## Maximum zone-centre phonon frequency without LO shift, bulk modulus and density for a set of crystals of three elements

Consider 16 crystals of three elements. For each of them, maximum zone-centre phonon frequency without LO shift, bulk modulus and density were calculated with MACE-MPA-0, using MACE, and the results are collected in the table.

| crystal | structure | max. phonon at Γ, no LO shift (cm⁻¹) | bulk modulus (GPa) | density (g/cm³) |
|---|---|---|---|---|
| Ta2Nb2C3 | R3m | 680.25 | 295.84 | 11.1 |
| ZnCo3N | Pm-3m | 446.59 | 219.30 | 8.2 |
| Fe3Co2Ni | P2/m | 254.67 | 191.46 | 8.1 |
| Al3CuRu | I4mm | 386.03 | 154.57 | 6.0 |
| Ru2SiC | P2_1 | 515.24 | 150.12 | 8.1 |
| VSi2B | R3m | 512.21 | 147.45 | 4.1 |
| CaTaFe4 | F-43m | 267.41 | 142.98 | 8.4 |
| Ni4SiGe3 | Cm | 341.58 | 135.58 | 7.5 |
| GdGa3O6 | Cm | 677.91 | 124.46 | 6.1 |
| Al5As2P3 | R3m | 434.20 | 90.59 | 2.9 |
| Zr3HfS8 | Pm | 328.89 | 71.96 | 4.7 |
| Zn2SeS | P3m1 | 276.23 | 62.71 | 4.6 |
| Mg5ZnSe6 | P4/mmm | 271.33 | 62.50 | 4.4 |
| Si3P2N2 | Pm | 576.80 | 62.06 | 3.0 |
| Zn2TeSe | P2 | 201.45 | 58.29 | 5.8 |
| Al3Sb2As | P3m1 | 322.72 | 56.90 | 4.0 |

Density and bulk modulus tend to move together here, a higher density mostly coming with a higher bulk modulus. Zn2TeSe runs against this trend. Its density is higher than that of Al5As2P3 (5.8 g/cm³ against 2.9 g/cm³), yet its bulk modulus is lower (58.29 GPa against 90.59 GPa). Averaged over the 3 crystals that contain aluminium, the density comes to 4.3 g/cm³, compared with 6.5 g/cm³ for the rest.